# Crystals of space group Fd-3m that contain mercury: formation energy and lattice parameter a

Below are 10 crystals of space group Fd-3m that contain mercury. For each one, the table shows the formation energy and lattice parameter a that come out of our PBE calculations in VASP.

| crystal | formation energy (eV/atom) | a (Å) |
|---|---|---|
| Mn8Hg4B | 0.71 | 12.37 |
| TlCo2Hg3 | 0.44 | 12.34 |
| Zn2Cr7Al2Hg4 | 0.32 | 12.66 |
| FeNi2Hg3 | 0.18 | 11.66 |
| Ni2Hg3Ge | 0.09 | 11.77 |
| Dy3CoHg2 | −0.16 | 13.12 |
| Hg2Pt2O7 | −0.43 | 10.33 |
| Hg2Ir2O7 | −0.59 | 10.35 |
| Hg2Ru2O7 | −0.72 | 10.31 |
| Hg2Os2O7 | −0.74 | 10.40 |

When the lattice parameter a goes up, the formation energy mostly goes up with it. Take Dy3CoHg2 and TlCo2Hg3. The lattice parameter a of Dy3CoHg2 is larger, 13.12 Å against 12.34 Å, but its formation energy, −0.16 eV/atom, is lower than that of TlCo2Hg3, 0.44 eV/atom. The formation energy runs from −0.74 eV/atom for Hg2Os2O7 up to 0.71 eV/atom for Mn8Hg4B.